# Young's modulus and bulk modulus across crystals that contain nitrogen

The table covers 7 crystals that contain nitrogen. Each row gives the Young's modulus and bulk modulus as calculated with PET-OMat-S in UPET 0.3.1.

| crystal | structure | Young's modulus (GPa) | bulk modulus (GPa) |
|---|---|---|---|
| Al3P2N | Cmc2_1 | 149 | 107.1 |
| YScN2 | Fd-3m | 305 | 170.2 |
| TaNb3P2N2 | Pm | 259 | 209.8 |
| TaVN | P3m1 | 251 | 235.4 |
| TiMoN2 | P-3m1 | 454 | 298.6 |
| TaMo2CN2 | Cm | 539 | 347.6 |
| TaW7N8 | Fmm2 | 381 | 359.3 |

The extremes of the bulk modulus are TaW7N8 at 359.3 GPa and Al3P2N at 107.1 GPa. There is a tendency for the bulk modulus to be higher where the Young's modulus is higher. An exception to this is YScN2 compared with TaVN. Its Young's modulus is higher (305 GPa against 251 GPa), and still its bulk modulus (170.2 GPa) is lower than that of TaVN (235.4 GPa). Split the table into the 4 crystals that contain tantalum and the others: the mean bulk modulus is 288.0 GPa for the first group and 192.0 GPa for the second.